# Computed mean nearest-neighbour distance and surface energy for a set of films that contain oxygen

Calculations with PBE in GPAW provide the mean nearest-neighbour distance and surface energy of 11 films that contain oxygen, which are set out in the table below.

```
crystal	crystal structure	film	mean nearest-neighbour distance (Å)	surface energy (J/m²)
SiGeN2O(010)	Cm	7.5 Å	1.71	1.796
AlInO3(001)	C2/m	11.7 Å	1.85	1.373
MgTi2O5(001)	Cmcm	15.2 Å	1.87	1.071
InCuO2(10-10)	R-3m	5.8 Å	1.89	1.176
ZnO(110)	rock salt	7.7 Å	2.08	1.433
LaLuO3(010)	P2_1/m	5.6 Å	2.19	1.116
KCO2(010)	Pbam	11.1 Å	1.64	1.379
Al2O3(100)	C2/m	5.8 Å	1.81	0.552
SiGeO4(100)	Cmmm	9.2 Å	1.79	1.106
HfSnO4(010)	Cmmm	3.4 Å	2.06	1.917
GeO2(001)	P4_12_12	9.1 Å	1.75	1.423
```

Within this set, HfSnO4(010) has the highest surface energy, at 1.917 J/m², whereas Al2O3(100) has the lowest surface energy, at 0.552 J/m². In this table, the mean nearest-neighbour distance and the surface energy do not appear to be related in any clear way. Al2O3(100) and SiGeO4(100) have nearly the same mean nearest-neighbour distance, 1.81 Å and 1.79 Å, yet their values of surface energy differ clearly, at 0.552 J/m² and 1.106 J/m².